### Data on crystals that contain aluminium: longitudinal speed of sound, bulk modulus, Poisson's ratio and estimated Vickers hardness

For 9 crystals that contain aluminium, the longitudinal speed of sound, bulk modulus, Poisson's ratio and estimated Vickers hardness were calculated with SevenNet-l3i5+D3(BJ) using SevenNet, and the results are given below.

```
crystal         structure  longitudinal speed of sound (km/s)  bulk modulus (GPa)  Poisson's ratio  estimated Vickers hardness (GPa)
Al5Ga2InSb4As4         P1                               4.147                58.6           0.3843                              2.22
Al3InSbAs3             Cm                               4.658                61.7           0.3237                              3.72
Al4SbAs3             P3m1                               5.063                64.2           0.3189                              3.99
AlAs             wurtzite                               5.511                73.3           0.3214                              4.49
AlInP2              I-42d                               5.603                69.3           0.2818                              5.34
Al4As3P              P3m1                               5.967                79.2           0.3216                              4.84
Al2AsP              P-4m2                               6.628                87.8           0.3179                              5.50
Al4GaP5               I-4                               7.350                92.3           0.3044                              6.28
Al5GaN6                R3                               9.621               200.0           0.2637                             16.94
```

The highest estimated Vickers hardness in the table belongs to Al5GaN6, at 16.94 GPa, and the lowest to Al5Ga2InSb4As4, at 2.22 GPa. A higher estimated Vickers hardness is, as a rule, accompanied by a higher longitudinal speed of sound. Compare AlInP2 and Al4As3P: the estimated Vickers hardness is 5.34 GPa for AlInP2 and 4.84 GPa for Al4As3P, while the longitudinal speed of sound is 5.603 km/s and 5.967 km/s. So the crystal with the higher estimated Vickers hardness here has the lower longitudinal speed of sound. Averaged over the 6 crystals that contain arsenic, the estimated Vickers hardness is 4.13 GPa. For the rest it is 9.52 GPa.